# Calculated formation energy and volume per atom of crystals that contain boron

This table covers 12 crystals that contain boron. For each crystal it gives the formation energy and volume per atom. The values come from calculations with LDA, run in CP2K 2026.2.

| crystal | structure | formation energy (eV/atom) | volume per atom (Å³) |
|---|---|---|---|
| AlBN2 | Pmn2_1 | -1.42 | 7.8 |
| ScGa2BN4 | Cm | -0.96 | 10.3 |
| MnBN2 | P-6m2 | -0.28 | 12.0 |
| GaB5As2N4 | Amm2 | -0.20 | 12.3 |
| ScGa2B3As6 | P3m1 | 0.04 | 16.2 |
| InB2As3 | P-3m1 | 0.26 | 16.7 |
| BAs | P-6m2 | 0.44 | 17.6 |
| BPS4 | I-4 | -0.44 | 17.8 |
| InBAsP | Ima2 | 0.12 | 18.4 |
| AlB5As6 | Amm2 | 0.50 | 18.6 |
| Al3InBAs5 | R3m | -0.17 | 21.5 |
| AlB2Sb3 | P-6m2 | 0.54 | 21.7 |

Where the formation energy is higher, the volume per atom is usually larger too. Compare BAs with Al3InBAs5. The formation energy is higher for BAs (0.44 eV/atom against -0.17 eV/atom). The volume per atom is smaller for BAs (17.6 Å³ against 21.5 Å³). This runs against the tendency. Another counterexample involves ScGa2B3As6 and BPS4. Of the two, ScGa2B3As6 has the higher formation energy: 0.04 eV/atom, while BPS4 has -0.44 eV/atom. Still, ScGa2B3As6 has a volume per atom of 16.2 Å³, which is smaller than the 17.8 Å³ of BPS4. The mean formation energy is -0.71 eV/atom for the 4 crystals that contain nitrogen. It is 0.16 eV/atom for all other crystals. No crystal in the table has a formation energy above that of AlB2Sb3, which is 0.54 eV/atom. None has a formation energy below that of AlBN2, which is -1.42 eV/atom.

One should expect LDA to give slightly small volumes. The densities then come out slightly high.